### Crystals of space group R3m and their calculated minimum direct gaps

For 7 crystals of space group R3m, the table gives the minimum direct gaps. These are calculated values, obtained with AM05 in Elk 10.4.9. The atomic positions and cell shapes come from an earlier relaxation with PBE. Note the difference in origin: the mean atomic mass follows from the formula, while the other values were calculated.

```
crystal     mean atomic mass (u)  minimum direct gap (eV)
InAlSb2                    96.33                     0.16
Zr2NiPtSn2                112.27                     1.05
AlBSbAs                    58.62                     1.08
Al2AsP                     39.96                     2.10
CsGeCl3                    62.38                     2.03
AlGaSbAs                   73.35                     0.24
BaTiO3                     46.64                     3.02
```

The minimum direct gap is largest for BaTiO3, at 3.02 eV, and smallest for InAlSb2, at 0.16 eV. Crystals with a larger minimum direct gap mostly have a lower mean atomic mass.

One exception: Zr2NiPtSn2 has a larger minimum direct gap than InAlSb2 (1.05 eV against 0.16 eV), while its mean atomic mass is higher (112.27 u against 96.33 u). If we take the 3 crystals that contain antimony, their minimum direct gap averages 0.49 eV. For the rest of the table the average is 2.05 eV.

Keep in mind that such calculations cannot show whether every one of these crystals can be made, and some are known only on paper.